Using UPET with PET-OMat-S, mean nearest-neighbour distance, density and formation energy were calculated for 7 crystals of two elements. The table gives the results. The column for mean atomic mass is taken from the formula of each crystal.

| crystal | mean atomic mass (u) | mean nearest-neighbour distance (Å) | density (g/cm³) | formation energy (eV/atom) |
|---|---|---|---|---|
| SnP3 (R-3m) | 52.91 | 2.3500 | 4.1 | -0.0318 |
| Zn3P2 (Ia-3) | 51.62 | 2.3807 | 4.6 | -0.1792 |
| Al2Os (Immm) | 81.40 | 2.5780 | 8.6 | -0.2503 |
| NiCu (Cmmm) | 61.12 | 2.4496 | 9.0 | 0.0612 |
| TaCd3 (Cu3Au type) | 129.55 | 3.0425 | 10.8 | 0.2954 |
| AlW (Cmmm) | 105.41 | 2.6981 | 11.3 | 0.0233 |
| Pt2P (antifluorite) | 140.38 | 2.4941 | 14.6 | -0.2518 |

The mean nearest-neighbour distance mostly follows the mean atomic mass: the higher the one, the larger the other, with some exceptions. Compare Pt2P with AlW. The mean atomic mass of Pt2P is 140.38 u, that of AlW 105.41 u, and yet the mean nearest-neighbour distance of Pt2P (2.4941 Å) is smaller than that of AlW (2.6981 Å). Of all entries, TaCd3 has the largest mean nearest-neighbour distance (3.0425 Å) and SnP3 the smallest (2.3500 Å).